The following table gives the maximum gap near the Fermi level and maximum atomic spin moment of 7 boron-doped crystals. The values are results of r2SCAN calculations carried out in VASP. Structural relaxation preceded these calculations and was done with PBEsol.

| crystal | crystal structure | defect | max. gap near the Fermi level (eV) | max. spin moment of an atom (μB) |
|---|---|---|---|---|
| SiO2 | P3_221 | B-doped, cell of 27 atoms | 6.135 | 0.225 |
| TiC | zinc blende | B-doped, cell of 32 atoms | 0.248 | 0.210 |
| Si3GeO8 | P-4 | B-doped, cell of 24 atoms | 5.334 | 0.190 |
| LuNbSi2O8 | I-4m2 | B-doped, cell of 36 atoms | 2.779 | 0.188 |
| SiCO4 | C222_1 | B-doped, cell of 24 atoms | 7.016 | 0.161 |
| GeC3O8 | C2 | B-doped, cell of 24 atoms | 4.757 | 0.141 |
| Ge3N4 | I-43d | B-doped, cell of 28 atoms | 2.358 | 0.084 |

As far as this table goes, the maximum atomic spin moment does not follow the maximum gap near the Fermi level in any clear way. Dividing the table by whether the crystals contain silicon gives a mean maximum gap near the Fermi level of 5.316 eV for the 4 that do and 2.454 eV for those that do not.